Calculations with LDA (VWN) in FLEUR give the band gaps for the 14 crystals with the wurtzite structure in the table below. The atomic positions and cell shapes come from an earlier relaxation with PBE. We include the mean atomic mass for reference. It comes from the chemical formula, not from the calculations.

| crystal | band gap (eV) | mean atomic mass (u) |
|---|---|---|
| AlN | 4.073 | 20 |
| BeSe | 3.181 | 44 |
| ZnS | 1.816 | 49 |
| AlAs | 1.560 | 51 |
| GaP | 1.115 | 50 |
| BP | 0.955 | 21 |
| ZnSe | 0.921 | 72 |
| ZnTe | 0.858 | 96 |
| AlSb | 0.843 | 74 |
| ZnO | 0.671 | 41 |
| SiGe | 0.275 | 50 |
| CdSe | 0.261 | 96 |
| InAs | 0.000 | 95 |
| GaSb | 0.000 | 96 |

If we compare two crystals, the one with the higher mean atomic mass will in most cases have the smaller band gap. AlAs and ZnO go against this. Although AlAs has the higher mean atomic mass of the two (51 u and 41 u), its band gap of 1.560 eV is larger than the 0.671 eV of ZnO.

Compare also ZnS with BP: with 49 u against 21 u, the mean atomic mass of ZnS is higher, and still the band gap of ZnS is larger, at 1.816 eV against 0.955 eV for BP. Averaged over the 3 crystals that contain aluminium, the band gap is 2.159 eV, compared with 0.914 eV for the remaining crystals. Consider the series ZnO 0.671 eV, ZnS 1.816 eV, ZnSe 0.921 eV, ZnTe 0.858 eV. One element moves down its group, yet the band gap does not change in a single direction.